## Table of effective electron masses for crystals of four elements

This report covers 14 crystals of four elements. Their effective electron masses were obtained from PBEsol+D3(BJ) calculations carried out with GPAW. We did not relax the structures with the same method. They had been relaxed with r2SCAN before these calculations. The mean atomic mass is included for reference and is simply worked out from the formula of each crystal.

```
crystal,structure,electron mass (mₑ),mean atomic mass (u)
RbKSnI6,Pc,0.61,111.63
Ag6SbPTe6,R3m,0.47,111.83
Cu2B2SeS3,C2,0.47,40.48
Ag6SbPSe6,R3,0.37,90.98
Mg4SiSnO8,F-43m,0.33,26.57
Al2InAsP2,Imm2,0.32,50.94
Al2Ga6AsP7,P3m1,0.29,47.75
KLaSn2O6,P4/mmm,0.21,51.14
Cs2Cd2Br3Cl3,R-3m,0.18,83.67
Al2InP2N,Imm2,0.16,40.79
MgCd5SeS5,P31m,0.13,68.80
ZnCdSeS,P3m1,0.10,72.21
Ga3InAsP3,Cm,0.07,61.48
AlInCu2Te4,I-4,0.05,97.41
```

In this table the effective electron mass and the mean atomic mass show no clear relation to each other. Of the crystals in the table, 3 contain cadmium. Their mean effective electron mass is 0.14 mₑ, while the others have a mean of 0.30 mₑ. Among these crystals, AlInCu2Te4 has the smallest effective electron mass, 0.05 mₑ, while RbKSnI6 has the largest effective electron mass, 0.61 mₑ.